Using Quantum ESPRESSO with PBE, the effective electron mass, effective hole mass, elastic constant C33 and lattice parameter a were calculated for 16 crystals of space group P3m1, and the results are collected below.

```
crystal,electron mass (mₑ),hole mass (mₑ),C33 (GPa),a (Å)
Ga3As2P,0.041,0.11,140.5,4.0067
ZnCd2TeSe2,0.056,0.15,78.0,4.3817
GaInP2,0.066,0.17,147.0,4.0405
ZnCdHgS3,0.071,0.20,100.9,4.0825
Zn2CdHgS4,0.102,0.30,112.4,4.0163
ZnBeTeSe,0.147,0.33,128.2,4.0191
AlB2PN2,0.411,0.38,515.6,3.0003
AlGa2N3,0.194,0.45,385.9,3.1837
Mg3Zn2CdSe6,0.126,0.45,85.4,4.1970
Ca2Zn2SeS3,0.224,0.48,91.0,4.1648
MgZn2CdO4,0.151,0.52,182.2,3.3584
MgZn2CdS4,0.176,0.53,111.6,3.9719
Mg3Se2S,0.215,0.59,82.6,4.1654
ZnSiN2,0.221,0.61,369.2,3.0701
Be3HgS4,0.340,0.69,198.4,3.5831
YAlO3,0.398,1.39,48.2,3.3237
```

Crystals with a higher elastic constant C33 tend to have a smaller lattice parameter a. GaInP2 and YAlO3 run against this tendency. The elastic constant C33 of GaInP2 is higher (147.0 GPa against 48.2 GPa), yet its lattice parameter a is larger (4.0405 Å against 3.3237 Å). Of all entries, the elastic constant C33 is highest for AlB2PN2, at 515.6 GPa, and lowest for YAlO3, at 48.2 GPa.